Data for magnesium interstitials: maximum shift of a host atom and defect formation energy

Calculations with r2SCAN in VASP were performed for 10 magnesium interstitials, and the resulting maximum shift of a host atom and defect formation energy are collected in the table below.

| crystal | crystal structure | defect | max. shift of a host atom (Å) | defect formation energy (eV) |
|---|---|---|---|---|
| MgSe2O5 | Pbcn | Mg interstitial, cell of 33 atoms | 1.3 | −1.8 |
| MgZnCd4Se6 | Cm | Mg interstitial, cell of 37 atoms | 3.2 | 0.5 |
| MgZnAg6 | P4/mmm | Mg interstitial, cell of 33 atoms | 2.8 | 1.3 |
| Mg14AgSb | P-6m2 | Mg interstitial, cell of 33 atoms | 2.2 | 1.4 |
| MgTiO3 | C2/m | Mg interstitial, cell of 31 atoms | 0.8 | 1.5 |
| Mg2Cd3Te5 | R3m | Mg interstitial, cell of 31 atoms | 2.1 | 1.6 |
| SrMg2Bi2 | P-3m1 | Mg interstitial, cell of 31 atoms | 0.1 | 1.8 |
| MgZnO2 | Pmc2_1 | Mg interstitial, cell of 33 atoms | 1.1 | 1.8 |
| LaMg2 | cubic Laves | Mg interstitial, cell of 25 atoms | 1.3 | 2.1 |
| MgS | rock salt | Mg interstitial, cell of 55 atoms | 0.4 | 5.8 |

The smallest maximum shift of a host atom is obtained for the Mg interstitial in SrMg2Bi2, with 0.1 Å, and the largest for the Mg interstitial in MgZnCd4Se6, with 3.2 Å. A larger maximum shift of a host atom tends to go with a lower defect formation energy in this table. This does not hold for the Mg interstitial in Mg14AgSb and the Mg interstitial in MgSe2O5. The maximum shift of a host atom of the Mg interstitial in Mg14AgSb is larger (2.2 Å against 1.3 Å), but its defect formation energy is higher (1.4 eV against −1.8 eV). The 3 crystals that contain zinc have a mean maximum shift of a host atom of 2.4 Å, the others one of 1.2 Å. The defects are neutral, and their energies refer to atoms exchanged with the pure elements.